For this report, 11 crystals that contain selenium were studied. Their effective hole mass, effective electron mass and band gap, as calculated with WC in FLEUR MaX-R8.1, are shown in the table. A separate method, PBEsol, was used to relax the crystal structures before these calculations were made. It should be said that the mean atomic mass is taken from the formula and not from the calculations.

```
crystal     structure  hole mass (mₑ)  electron mass (mₑ)  band gap (eV)  mean atomic mass (u)
Cd2SeS          P-4m2           0.199               0.073            0.7                    84
Zn2Cd2SeS3       P3m1           0.312               0.110            0.7                    66
MgZn2Se3         P3m1           0.277               0.111            1.4                    65
HgPbSe2          P3m1           0.514               0.124            0.3                   141
NbAu3Se4        P-43m           0.400               0.185            0.4                   125
SrPbSe2          R-3m           0.322               0.201            1.4                   113
MgPb2SeS2        P3m1           0.664               0.516            0.9                    97
NbCu3Te3Se        R3m           0.360               0.964            0.8                    93
NbCu3Se4        P-43m           0.579               1.051            1.3                    75
NbAg3Se4        P-43m           0.596               1.167            1.4                    92
VCu3Se4         P-43m           0.566               1.476            0.8                    70
```

There is a general tendency for the effective electron mass and the effective hole mass to rise together, so a larger effective electron mass usually comes with a larger effective hole mass. VCu3Se4 departs from this tendency: its effective electron mass is larger than that of MgPb2SeS2 (1.476 mₑ against 0.516 mₑ), yet its effective hole mass is smaller (0.566 mₑ against 0.664 mₑ).

Another case that does not fit is the comparison of SrPbSe2 with HgPbSe2. Here SrPbSe2 reaches a larger effective electron mass of 0.201 mₑ, compared with 0.124 mₑ for HgPbSe2, and yet its effective hole mass of 0.322 mₑ is smaller than the 0.514 mₑ of HgPbSe2. Taking only the 3 crystals that contain copper, the mean effective electron mass comes out as 1.164 mₑ, compared with 0.311 mₑ for the remaining ones. Among these crystals, the effective electron mass is largest for VCu3Se4 (1.476 mₑ) and smallest for Cd2SeS (0.073 mₑ). The series NbCu3Se4 1.051 mₑ, NbAg3Se4 1.167 mₑ, NbAu3Se4 0.185 mₑ changes only one element, which moves down a group of the periodic table. The effective electron mass does not change in a single direction along it. With WC, the calculated band gaps tend to be smaller than the measured values.